**Crystals that contain gallium: minimum direct gaps**

This table gives calculated values of minimum direct gaps for 8 crystals that contain gallium. The calculations were done with HSE12 in VASP 6.6.1. The crystal structures used here had already been relaxed with r2SCAN, which is a different method. Only the mean atomic mass column was not calculated in this way: it is taken from the formula.

```
crystal       structure  mean atomic mass (u)  minimum direct gap (eV)
Ga2In5As7           R3m                 88.43                     0.61
GaN           rock salt                 41.87                     4.51
Ga4In2Sb3As3       P3m1                 91.55                     0.38
AlGaB2N4            R3m                 21.79                     5.47
Ga2BP3            I-4m2                 40.53                     1.73
Ga2In5Sb7           R3m                111.85                     0.35
GaSbO4             C2/m                 42.58                     3.85
SrGaSiH            P3m1                 46.61                     1.94
```

There is a tendency here: the larger the minimum direct gap, the lower the mean atomic mass. It does not hold for every pair. Not every pair follows this. The mean atomic mass of GaSbO4 (42.58 u) is higher than that of Ga2BP3 (40.53 u), even though GaSbO4 has a larger minimum direct gap, 3.85 eV against 1.73 eV. The mean minimum direct gap is 0.45 eV for the 3 crystals that contain indium, and 3.50 eV for those that do not. Of the crystals in the table, AlGaB2N4 has the largest minimum direct gap, at 5.47 eV, and Ga2In5Sb7 has the smallest, at 0.35 eV.